### Crystals that contain aluminium and their calculated density and volume per atom

Calculated values of the density and volume per atom for 18 crystals that contain aluminium are summarized below. The calculations used PBEsol+D3 as implemented in SIESTA 5.4.2. The mean atomic mass in the table is not a result of the calculations but follows directly from the formula.

```
crystal       structure  density (g/cm³)  mean atomic mass (u)  volume per atom (Å³)
Al2HgTe4            I-4            5.881                 109.3                30.857
Al5InSb6           P31m            4.526                  81.7                29.974
AlSb        zinc blende            4.229                  74.4                29.204
AlSb           wurtzite            4.229                  74.4                29.201
Al2Ga3Sb5           R3m            5.019                  87.2                28.846
HgAl2Se4            I-4            5.426                  81.5                24.941
GaAlAs2             R3m            4.476                  61.6                22.867
AlGa2As3           P3m1            4.760                  65.2                22.744
AlCuSe2           I-42d            4.892                  62.1                21.086
Al4AsP3           P-43m            2.719                  34.5                21.054
AlAgS2             R-3m            4.350                  49.7                18.988
Al2BP3             P3m1            2.508                  26.3                17.404
LiAlSi     half-Heusler            2.015                  20.7                17.035
AlAgO2         P6_3/mmc            6.367                  41.7                10.879
AlCuO2             R-3m            5.194                  30.6                 9.793
GaAlN2           P4/mmm            5.832                  31.2                 8.878
AlN             WC type            3.838                  20.5                 8.867
Al2O3              R-3c            3.966                  20.4                 8.537
```

Crystals with a larger volume per atom tend to have a higher mean atomic mass as well, although the trend is not strict. Compared with GaAlN2, LiAlSi has a larger volume per atom (17.035 Å³ versus 8.878 Å³) but a mean atomic mass that is lower (20.7 u versus 31.2 u), contrary to the general tendency. AlSb (zinc blende) and Al2Ga3Sb5 also depart from the trend. Although AlSb (zinc blende) has the larger volume per atom of the two, 29.204 Å³ compared with 28.846 Å³, its mean atomic mass is lower, 74.4 u against 87.2 u. Of all entries, Al2HgTe4 shows the largest volume per atom and Al2O3 the smallest, at 30.857 Å³ and 8.537 Å³ respectively.